The data set covers 11 crystals of space group P31m. Their band gap and volume per atom are computed values, from PBEsol calculations run in Quantum ESPRESSO. Mean atomic masses are included for reference and are derived from the formulae, not from the calculations.

\begin{tabular}{lrrr}
\hline
crystal & mean atomic mass (u) & band gap (eV) & volume per atom (Å³) \\
\hline
ZnCd5Te6 & 116.1 & 0.713 & 33.2 \\
Al6Sb5As & 70.5 & 0.894 & 28.0 \\
CdHg5S6 & 109.0 & 0.000 & 25.4 \\
SiGe2Sn & 73.0 & 0.000 & 24.9 \\
AlGa5As6 & 68.8 & 0.573 & 22.7 \\
Na2Cu3AgCl6 & 46.4 & 0.791 & 22.2 \\
AlGa5P6 & 46.8 & 1.395 & 20.1 \\
YGa3In2N6 & 51.0 & 1.038 & 13.7 \\
Ta2NbV3N6 & 57.6 & 0.000 & 11.6 \\
AlGa5N6 & 38.3 & 2.260 & 11.2 \\
B6AsP2N3 & 20.3 & 0.305 & 9.0 \\
\hline
\end{tabular}

In most cases, the entries with a larger volume per atom are also those with a higher mean atomic mass. One counter-example is Na2Cu3AgCl6, whose volume per atom of 22.2 Å³ is larger than the 11.6 Å³ of Ta2NbV3N6. Even so, its mean atomic mass is lower, at 46.4 u compared with 57.6 u. Taking only the 4 crystals that contain nitrogen, the mean volume per atom comes to 11.4 Å³. The other crystals give a mean of 25.2 Å³.

Not every crystal in this data set has necessarily been made. The calculations do not settle that question, and some entries are purely theoretical.